**Surface energy and mean nearest-neighbour distance in films with (111) faces**

The table holds calculated surface energy and mean nearest-neighbour distance. It covers 18 films with (111) faces. The calculations used PBE in GPAW 26.7.0.

| crystal | crystal structure | film | surface energy (J/m²) | mean nearest-neighbour distance (Å) |
|---|---|---|---|---|
| W(111) | bcc | 7.4 Å | 3.72 | 2.61 |
| Fe(111) | bcc | 8.2 Å | 2.76 | 2.40 |
| MnNi3(111) | Cu3Au type | 6.2 Å | 2.06 | 2.49 |
| Rh(111) | fcc | 4.4 Å | 1.99 | 2.65 |
| Ni(111) | fcc | 16.3 Å | 1.92 | 2.48 |
| NbZn3(111) | Cu3Au type | 9.1 Å | 1.81 | 2.62 |
| Ti3Ag(111) | Cu3Au type | 7.1 Å | 1.68 | 2.86 |
| Ti2Ni(111) | antifluorite | 13.5 Å | 1.41 | 2.52 |
| NiCu2(111) | fluorite | 19.0 Å | 1.03 | 2.36 |
| Al(111) | fcc | 21.0 Å | 0.86 | 2.86 |
| Ag2Ru(111) | antifluorite | 3.6 Å | 0.77 | 2.63 |
| Cu2O(111) | Pn-3m | 12.5 Å | 0.75 | 1.87 |
| CeO2(111) | fluorite | 6.3 Å | 0.67 | 2.32 |
| Ga2Au(111) | antifluorite | 10.7 Å | 0.61 | 2.69 |
| Mg2Ge(111) | antifluorite | 11.1 Å | 0.56 | 2.74 |
| CdF2(111) | fluorite | 9.5 Å | 0.32 | 2.37 |
| K2PdCl6(111) | Fm-3m | 11.5 Å | 0.06 | 2.58 |
| Rb2SnBr6(111) | Fm-3m | 12.7 Å | 0.05 | 2.89 |

The mean nearest-neighbour distance does not predict the surface energy here. No clear tendency is visible.